**Calculated transverse speed of sound, bulk modulus and volume per atom of crystals that contain oxygen**

I've put the transverse speed of sound, bulk modulus and volume per atom of 19 crystals that contain oxygen into the table below. The figures come from SevenNet-l3i5 calculations run in SevenNet 0.13.0. The calculations don't establish that all of these crystals can be made. Some are purely hypothetical.

| crystal | transverse speed of sound (km/s) | bulk modulus (GPa) | volume per atom (Å³) |
|---|---|---|---|
| LaYNb2O8 (C2) | 2.694 | 110.5 | 13.576 |
| Zn3TeO6 (R3) | 2.391 | 140.4 | 11.252 |
| TiSiO4 (P2) | 2.841 | 60.7 | 16.952 |
| TiGe2O6 (C2) | 2.344 | 21.7 | 16.348 |
| BaTaPO2 (P4/mmm) | 3.250 | 143.0 | 17.173 |
| AlGa3O6 (R3) | 4.079 | 205.2 | 9.715 |
| Ba2YNbO6 (P4/mmm) | 3.518 | 128.4 | 15.837 |
| Mg4SiGe2SnO12 (P1) | 3.392 | 107.9 | 11.430 |
| Sr2TiGeO6 (Fm-3m) | 4.279 | 168.3 | 11.816 |
| Ba3ZnP2O (P4/mmm) | 1.801 | 38.1 | 31.224 |
| Ba2ZrTiO6 (P4/mmm) | 3.969 | 155.1 | 14.253 |
| SiCO4 (F-43m) | 5.800 | 199.6 | 13.489 |
| NbGaO4 (P2_1/c) | 3.719 | 223.2 | 10.346 |
| ZnCdCu2O4 (Pm) | 1.612 | 104.0 | 13.126 |
| Ba2TiSnO6 (Fm-3m) | 3.794 | 149.7 | 13.891 |
| ZrNb2Pb3O9 (Pm) | 2.474 | 115.2 | 14.356 |
| RbBiO2 (R-3m) | 2.102 | 64.1 | 19.272 |
| Al2GaInO6 (P-3m1) | 4.048 | 190.8 | 10.570 |
| Mn2SeSO8 (Amm2) | 2.769 | 53.3 | 13.310 |

There is a general tendency for the bulk modulus to be higher where the transverse speed of sound is higher. TiSiO4 goes against this: its transverse speed of sound is higher than that of Zn3TeO6 (2.841 km/s against 2.391 km/s), yet its bulk modulus is lower (60.7 GPa against 140.4 GPa). Split the table into the 3 crystals that contain zinc and the rest, and the mean transverse speed of sound is 1.935 km/s in the first group and 3.442 km/s in the second.